Computed work function and density of states near the Fermi level of films that contain gallium

Using PySCF and LDA, the work function and density of states near the Fermi level were calculated for 8 films that contain gallium. The results are tabulated below. The geometries were taken from an earlier relaxation performed with PBEsol.

| crystal | crystal structure | film | work function (eV) | DOS within 0.2 eV of the Fermi level (states/eV per atom) |
|---|---|---|---|---|
| Ca2GaSn(010) | Amm2 | 4.5 Å | 2.17 | 0.616 |
| GaInAu2Sn(0001) | – | 13 Å, Sn at the surface | 4.36 | 0.551 |
| AlGaCu(110) | – | 8 Å, Al at the surface | 4.98 | 0.481 |
| GaSn2Bi3(001) | – | 10 Å, Ga at the surface | 4.51 | 0.475 |
| GaInAu2Ge(0001) | – | 13 Å, Ge at the surface | 4.50 | 0.442 |
| AlGa2InCu2(110) | – | 8 Å, In at the surface | 4.75 | 0.435 |
| AlGaInAu2(0001) | – | 13 Å, Al at the surface | 4.25 | 0.367 |
| Ga2InAu2(0001) | – | 13 Å, Ga at the surface | 4.35 | 0.353 |

The densities of states near the Fermi level and work functions listed here do not follow each other in any evident way. Averaged over the 3 crystals that contain tin, the density of states near the Fermi level is 0.547 states/eV per atom. The remaining crystals average 0.416 states/eV per atom.